We calculated the density of states near the Fermi level, Fermi velocity and volume per atom for 9 crystals of two elements and collected the results in the table below. The method was WC, and the program was SIESTA.

```
crystal     structure  DOS within 0.2 eV of the Fermi level (states/eV per atom)  mean Fermi velocity (×10⁵ m/s)  volume per atom (Å³)
LiAu3          I4/mmm                                                       0.22                            11.3                  16.2
AgAu3          I4/mmm                                                       0.27                            12.6                  17.0
NbH2         fluorite                                                       0.32                             5.5                   7.7
Zn2Au    antifluorite                                                       0.36                            11.6                  18.2
GaTe        rock salt                                                       0.39                            11.6                  25.2
NiCu3          I4/mmm                                                       0.45                             5.5                  11.0
VH2          fluorite                                                       0.46                             3.5                   6.1
FePt3      Cu3Au type                                                       1.06                             3.3                  14.5
NbPt        CsCl type                                                       1.49                             4.5                  16.7
```

When we sorted the crystals by volume per atom, the Fermi velocity mostly rose along with it: where the volume per atom was larger, the Fermi velocity was usually higher too. Not all crystals followed this. Compared with NbH2, FePt3 had a larger volume per atom, 14.5 Å³ against 7.7 Å³, and still a lower Fermi velocity, 3.3 ×10⁵ m/s against 5.5 ×10⁵ m/s.